## Overview of formation energy and mean nearest-neighbour distance in crystals of space group Amm2

This table lists the formation energy and mean nearest-neighbour distance of 11 crystals of space group Amm2, as calculated with PET-MAD-S 1.6 in UPET 0.3.1.

```
crystal        formation energy (eV/atom)  mean nearest-neighbour distance (Å)
Zr3HfC3N                          -1.3485                               2.3251
Si14GeSn                           0.0373                               2.3687
Ta2NbCN2                          -1.0193                               2.1022
Zn4In2CuAgSe8                     -0.6924                               2.4757
AlGaIn6Te8                        -0.4147                               2.8452
RuMo                               0.1781                               2.6628
CsPbIBr2                          -1.5049                               3.2451
Na2AlGaF8                         -3.3018                               1.9095
Al3InAs4                          -0.5409                               2.4766
MgCd3S4                           -1.0396                               2.4976
CdCu3SeS3                         -0.3158                               2.3029
```

Mean nearest-neighbour distance ranges from 1.9095 Å for Na2AlGaF8 to 3.2451 Å for CsPbIBr2. Across the table, knowing the mean nearest-neighbour distance of a crystal says little about its formation energy. These results do not establish that all of the crystals can be made, and some exist only on paper.